**Results for crystals that contain chromium: formation energy and net spin moment per atom**

The table below gives the formation energy and net spin moment per atom of 12 crystals that contain chromium, all calculated with PBE in VASP.

| crystal | formation energy (eV/atom) | net moment per atom (μB) |
|---|---|---|
| LuCrB3C (Pbam) | -0.497 | 0.000 |
| TaCrBe4 (P6_3/mmc) | -0.194 | 0.000 |
| Cr2W3Si3 (Cmcm) | -0.007 | 0.000 |
| NbCrAl (Amm2) | -0.186 | 0.000 |
| Cr7Ru6C8 (P6/m) | 0.336 | 0.027 |
| Cr9FeB6 (I4/m) | -0.408 | 0.084 |
| Zn9Cr3Tl (Fmm2) | 0.127 | 0.190 |
| CrCuGe2O6 (R3) | -1.416 | 0.300 |
| Cr3Al4C6 (R-3m) | 0.119 | 0.374 |
| CrGaCoRu (P-43m) | -0.130 | 0.519 |
| CrGa5Fe4Co10 (R-3m) | -0.206 | 1.160 |
| CrP (rock salt) | -0.191 | 1.376 |

There is no obvious link between the net spin moment per atom and the formation energy here.